Each row is one of 8 crystals of the NiAs type, and the columns give its Fermi velocity, mean nearest-neighbour distance and lattice parameter c as calculated with PBE using Quantum ESPRESSO.

```
crystal  mean Fermi velocity (×10⁵ m/s)  mean nearest-neighbour distance (Å)   c (Å)
BAs                              11.176                                 2.33  5.4413
GaP                               7.289                                 2.59  6.1414
InP                               6.508                                 2.78  6.6082
AlP                               5.850                                 2.53  5.7788
TcN                               5.390                                 2.15  5.6716
ScTe                              3.298                                 2.95  6.9660
TiSi                              3.050                                 2.58  6.4927
VP                                2.339                                 2.39  6.2641
```

Start with the extremes: the mean nearest-neighbour distance is largest for ScTe, at 2.95 Å, and smallest for TcN, at 2.15 Å. Compare the lattice parameter c and mean nearest-neighbour distance columns: a larger lattice parameter c tends to go with a larger mean nearest-neighbour distance. BAs and TcN break the rule: TcN has a larger lattice parameter c (5.6716 Å against 5.4413 Å) and still a smaller mean nearest-neighbour distance (2.15 Å against 2.33 Å). A series in which one element moves down its group shows the mean nearest-neighbour distance increasing at every step: AlP 2.53 Å, GaP 2.59 Å, InP 2.78 Å.